Below are density and mean nearest-neighbour distance of 13 crystals of space group I-4m2, calculated with PBE using the unnamed plane-wave code. The mean atomic mass column is taken from the formula, not calculated.

| crystal | density (g/cm³) | mean atomic mass (u) | mean nearest-neighbour distance (Å) |
|---|---|---|---|
| TiVO4 | 4.0 | 27.13 | 1.927 |
| ZrSi4Ge5 | 4.0 | 56.67 | 2.451 |
| Ca2CrWO8 | 4.1 | 37.00 | 1.836 |
| Zn3TeS2 | 4.7 | 64.64 | 2.432 |
| TiSnO4 | 4.9 | 38.43 | 2.002 |
| Zn5TeSe4 | 5.2 | 77.04 | 2.510 |
| CaCoPdP2 | 5.7 | 53.48 | 2.469 |
| CaCoPdAs2 | 6.5 | 71.05 | 2.614 |
| CaCoPdSb2 | 6.7 | 89.79 | 2.771 |
| InSn | 6.9 | 116.76 | 3.076 |
| LuAgSO | 7.8 | 82.72 | 2.455 |
| ZrNiPtSi2 | 8.8 | 80.23 | 2.459 |
| RuWN | 13.8 | 99.64 | 2.072 |

The largest mean nearest-neighbour distance belongs to InSn (3.076 Å) and the smallest to Ca2CrWO8 (1.836 Å). Where the mean nearest-neighbour distance is larger, the mean atomic mass is mostly higher as well. CaCoPdP2 breaks the pattern relative to RuWN, with a larger mean nearest-neighbour distance (2.469 Å vs 2.072 Å) but a lower mean atomic mass (53.48 u vs 99.64 u). CaCoPdP2 2.469 Å, CaCoPdAs2 2.614 Å, CaCoPdSb2 2.771 Å: the mean nearest-neighbour distance increases at each step down the group. Not all of these crystals are known to be makeable, and some exist only as calculations. These results don't settle that.